# Crystals of space group Imma, longitudinal speed of sound, Debye temperature and bulk modulus

For 12 crystals of space group Imma, longitudinal speed of sound, Debye temperature and bulk modulus were calculated with PET-OMAD-S in UPET 0.3.1, and the table gives the results.

```
crystal,longitudinal speed of sound (km/s),elastic Debye temperature (K),bulk modulus (GPa)
AlGaH6,6.17,570.6,29
ScAlGa,6.00,461.5,85
TiVRe,5.13,322.0,197
AlCuIr,4.98,356.6,200
TaVRe,4.75,302.9,238
ZrVRe,4.65,261.9,180
TiSnS4,4.45,311.9,42
ZrSnS4,4.35,298.2,41
K2Mg2SbP,4.08,263.2,24
HfSnS4,3.96,274.1,43
WSnSe4,2.88,184.8,32
CsKPdCl4,2.64,157.7,12
```

AlGaH6 has the highest longitudinal speed of sound in the table, 6.17 km/s. The lowest belongs to CsKPdCl4, with 2.64 km/s. A higher longitudinal speed of sound tends to go with a higher Debye temperature, though not without exceptions.

The tendency fails for ZrVRe and ZrSnS4: longitudinal speed of sound 4.65 km/s against 4.35 km/s, Debye temperature 261.9 K against 298.2 K. The crystal with the higher longitudinal speed of sound, ZrVRe, has the lower Debye temperature. For the 3 crystals that contain aluminium, the longitudinal speed of sound averages 5.72 km/s. The remaining crystals average 4.10 km/s.